Calculated band gaps of crystals that contain selenium

We begin with a table of 18 crystals that contain selenium and their band gaps. The values come from calculations with LDA (VWN), carried out in FLEUR. Before these calculations, the structures had been relaxed with another method, r2SCAN+rVV10. The mean atomic mass in the table is not a result of the calculations. It follows directly from the formula.

```
crystal	mean atomic mass (u)	band gap (eV)
Ge2SeS (Pmn2_1)	64.07	0.91
W2TeSe3 (P3m1)	122.03	0.85
GeSe (Pnma)	75.80	0.77
MoTeSe (P6_3mc)	100.84	0.68
Pb4Bi4Te5Se5 (Pm)	149.87	0.54
Pb3Te2Se (P-3m1)	159.30	0.53
SnPbSeS (Amm2)	109.24	0.52
Ge3SnTeSe3 (Pm)	87.64	0.50
SnSe2 (CdI2 type)	92.22	0.49
Ge3Te2Se (P3m1)	92.01	0.48
GeSnTeSe (Pm)	99.48	0.37
Ge4Te3Se (Pm)	94.04	0.27
GeBi2Se4 (R3m)	115.21	0.26
Cd3Te2Se (P-3m1)	111.90	0.00
GaGe2BiSe5 (P3m1)	90.98	0.00
NiSe2 (P6_3/mmc)	72.21	0.00
Pt2TeSe2S (P3m1)	117.96	0.00
HfPtSe4 (C2/m)	114.91	0.00
```

Ge3Te2Se and GaGe2BiSe5 have nearly the same mean atomic mass (92.01 u and 90.98 u), but clearly different band gaps: 0.48 eV and 0.00 eV. No clear connection between the mean atomic mass and the band gap can be seen among the crystals listed.